### Calculated substitution energy and density of states near the Fermi level for cadmium-doped crystals that contain palladium

This brief covers 7 cadmium-doped crystals that contain palladium. For each, it gives substitution energy and density of states near the Fermi level. The values come from r2SCAN calculations run in VASP.

| crystal | crystal structure | defect | substitution energy (eV) | DOS within 0.4 eV of the Fermi level (states/eV per atom) |
|---|---|---|---|---|
| ZnPd6Pb | P4/mmm | Cd-doped, cell of 32 atoms | 0.11 | 0.791 |
| AgPd2Sn | P4/mmm | Cd-doped, cell of 32 atoms | 0.52 | 0.453 |
| AlPd | P2_13 | Cd-doped, cell of 32 atoms | 1.67 | 0.292 |
| In3Pd2 | P-3m1 | Cd-doped, cell of 30 atoms | 0.23 | 0.268 |
| Al3Pd2 | P-3m1 | Cd-doped, cell of 30 atoms | 1.36 | 0.246 |
| Pd5GeSn | P4/mmm | Cd-doped, cell of 28 atoms | 0.62 | 0.241 |
| Pd2Si | Pnma | Cd-doped, cell of 24 atoms | 2.59 | 0.227 |

Sorting by substitution energy roughly reverses the order by density of states near the Fermi level. The crystals with a higher substitution energy mostly show a lower density of states near the Fermi level. Compare Cd-doped AlPd with Cd-doped Pd5GeSn. The substitution energy of Cd-doped AlPd is higher, at 1.67 eV against 0.62 eV. The density of states near the Fermi level of Cd-doped AlPd is higher, at 0.292 states/eV per atom against 0.241 states/eV per atom. This breaks the trend. The highest density of states near the Fermi level belongs to Cd-doped ZnPd6Pb, at 0.791 states/eV per atom. The lowest belongs to Cd-doped Pd2Si, at 0.227 states/eV per atom.

The defect energies are for neutral defects. Atoms are exchanged with the pure elements.